Minimum direct gap and effective hole mass, calculated with optB86b-vdW in VASP, for 9 crystals that contain tungsten. Values are below. Crystal structures: relaxed with PBE+D3(BJ) first. The values here were calculated on those.

| crystal | structure | minimum direct gap (eV) | hole mass (mₑ) |
|---|---|---|---|
| WMoSeS3 | Pm | 1.45 | 0.739 |
| WSeS | R3m | 1.82 | 0.709 |
| WMoSe2S2 | P3m1 | 1.46 | 0.809 |
| WMo2Se3S3 | Cm | 1.35 | 0.758 |
| W2TeS3 | Pmn2_1 | 1.17 | 0.831 |
| W4Te3Se5 | P3m1 | 1.01 | 1.152 |
| W2TeSe3 | P2_1/m | 0.98 | 1.002 |
| WMo3Se2S6 | Pm | 1.31 | 0.744 |
| WMo3S8 | Imm2 | 1.50 | 0.700 |

Where the minimum direct gap is larger, the effective hole mass is mostly smaller. WMoSe2S2 and WMo3Se2S6 go against this. Minimum direct gap: 1.46 eV for WMoSe2S2, 1.31 eV for WMo3Se2S6. Effective hole mass: 0.809 mₑ for WMoSe2S2, 0.744 mₑ for WMo3Se2S6. So WMoSe2S2 has the larger minimum direct gap but the larger effective hole mass. Mean minimum direct gap for the 3 crystals that contain tellurium: 1.05 eV. For the rest: 1.48 eV. WSeS has the largest minimum direct gap in the table, 1.82 eV. W2TeSe3 has the smallest, 0.98 eV.